Crystals of space group I4mm: calculated transverse speed of sound and elastic constant C11

The following table summarises transverse speed of sound and elastic constant C11 for 14 crystals of space group I4mm. The values were computed in MACE 0.3.16 at the MACE-MPA-0 level.

```
crystal    transverse speed of sound (km/s)  C11 (GPa)
ZrHfNbN3                               3.46     454.18
CoNiRu                                 3.46     387.82
HfVCrN3                                3.17     399.06
HfTi2CN2                               4.67     525.06
ZrTi2N2O                               3.80     382.15
Hf3VCN3                                3.64     524.87
Al3CuRu                                3.53     212.44
TiTaCu2Ag                              1.96     159.32
Hf2TiCN2                               4.01     518.42
BaCa3Sb2O                              2.40      78.61
ZrHfZn                                 2.10     161.09
Pt3IrSi4                               2.30     286.50
SrPd2AsP                               2.04     132.55
HfTaNbC3                               4.29     601.56
```

The transverse speed of sound and the elastic constant C11 tend to rise together, with a higher transverse speed of sound usually accompanied by a higher elastic constant C11. The tendency does not hold for ZrTi2N2O compared with ZrHfNbN3. With transverse speed of sound values of 3.80 km/s and 3.46 km/s, their elastic constants C11 are 382.15 GPa and 454.18 GPa, so the elastic constant C11 of ZrTi2N2O is lower.